Calculated distance to the site's neighbours and change in volume per atom of point defects in crystals that contain indium

Calculated values of the distance to the site's neighbours and change in volume per atom for 8 point defects in crystals that contain indium are summarized below. The calculations used PET-OMAD-S as implemented in UPET 0.3.1.

| crystal | crystal structure | defect | mean distance to neighbours (Å) | change in volume (%) |
|---|---|---|---|---|
| InCuO2 | R-3m | 14.3% Sn | 2.10 | -0.006 |
| Hf2InC | P6_3/mmc | 6.25% Ta | 2.18 | -0.812 |
| InCuSe2 | I-42d | 10% W | 2.41 | 1.978 |
| AlGaIn4P6 | Pm | As-doped, cell of 24 atoms | 2.54 | 0.932 |
| GaIn2Sb3 | Pm | Sn-doped, cell of 24 atoms | 2.73 | 0.067 |
| Al2In2SbAs3 | Pmm2 | Te-doped, cell of 32 atoms | 2.79 | 1.608 |
| AlInCu | Amm2 | 25% Hg | 3.05 | -0.690 |
| Zr2InC | P6_3/mmc | 12.5% Zn | 3.21 | -0.824 |

Within this table, the distance to the site's neighbours and the change in volume per atom show no clear relation. The values of the distance to the site's neighbours span a range between InCuO2 with 14.3% Sn, at 2.10 Å, and Zr2InC with 12.5% Zn, at 3.21 Å.